Mean nearest-neighbour distance and surface energy across films with (11-20) faces that contain nitrogen

The table lists the mean nearest-neighbour distance and surface energy of 8 films with (11-20) faces that contain nitrogen, calculated with r2SCAN in the unnamed plane-wave code.

```
crystal           crystal structure    film  mean nearest-neighbour distance (Å)  surface energy (J/m²)
AlInSbN(11-20)                 P3m1   5.8 Å                               2.0948                    0.4
YAlInN3(11-20)                 P3m1   4.8 Å                               2.0692                    2.1
Zr3NbC2N2(11-20)               R-3m   6.4 Å                               2.1431                    3.1
NbN(11-20)                  WC type  13.3 Å                               2.1793                    3.2
TaMoCN(11-20)                  P3m1   8.8 Å                               2.1015                    2.7
ZrNbN2(11-20)                 P-6m2   7.7 Å                               2.1222                    2.5
MgMoN2(11-20)              P6_3/mmc   5.8 Å                               1.9846                    3.3
NbMoN2(11-20)                  P3m1   5.8 Å                               2.0657                    2.7
```

The largest mean nearest-neighbour distance in the table belongs to NbN(11-20) (2.1793 Å), the smallest to MgMoN2(11-20) (1.9846 Å). Here the surface energy does not follow the mean nearest-neighbour distance in any obvious way.